Calculated values of maximum shift of a host atom and outward shift of the neighbours: germanium vacancies

The table lists the maximum shift of a host atom and outward shift of the neighbours of 11 germanium vacancies, calculated with PBEsol in GPAW 26.7.0.

```
crystal   crystal structure                                                               defect  max. shift of a host atom (Å)  mean outward shift of neighbours (Å)
SiGe4Sn3               P3m1                           Ge vacancy (site 2 of 4), cell of 31 atoms                           1.78                                 -0.50
Si3Ge4Sn               Pmm2                          Ge vacancy (next to 4 Si), cell of 31 atoms                           0.49                                 -0.46
Si2Ge                  C2/m  Ge vacancy, −3% biaxial strain in the (001) plane, cell of 35 atoms                           0.54                                 -0.39
Si3Ge7                  R3m                           Ge vacancy (site 3 of 7), cell of 29 atoms                           0.47                                 -0.38
Ge                 I4_1/amd  Ge vacancy, +1% biaxial strain in the (001) plane, cell of 31 atoms                           0.37                                 -0.37
SiGe7                   R3m                           Ge vacancy (site 4 of 7), cell of 31 atoms                           0.45                                 -0.34
Ge7Sn                  P3m1                           Ge vacancy (site 5 of 7), cell of 31 atoms                           0.38                                 -0.30
SiGe3                    Cm                           Ge vacancy (site 8 of 9), cell of 35 atoms                           0.36                                 -0.30
Si3Ge                  Pmma                                         Ge vacancy, cell of 31 atoms                           0.46                                 -0.25
Ru4Si3Ge                 R3                                         Ge vacancy, cell of 31 atoms                           0.13                                 -0.06
HfGeO4               I4_1/a                                         Ge vacancy, cell of 23 atoms                           0.18                                  0.16
```

The outward shift of the neighbours is largest for the Ge vacancy in HfGeO4, at 0.16 Å, and smallest for the Ge vacancy in SiGe4Sn3, at -0.50 Å. There is a broad tendency for the maximum shift of a host atom to fall as the outward shift of the neighbours rises, with some exceptions. The tendency does not hold for the Ge vacancy in Si3Ge and the Ge vacancy in Ge. Although the Ge vacancy in Si3Ge has a larger outward shift of the neighbours (-0.25 Å, against -0.37 Å for the Ge vacancy in Ge), its maximum shift of a host atom of 0.46 Å is larger than the 0.37 Å of the Ge vacancy in Ge. Splitting the table, the 3 crystals that contain tin give a mean outward shift of the neighbours of -0.42 Å, while the others give -0.24 Å.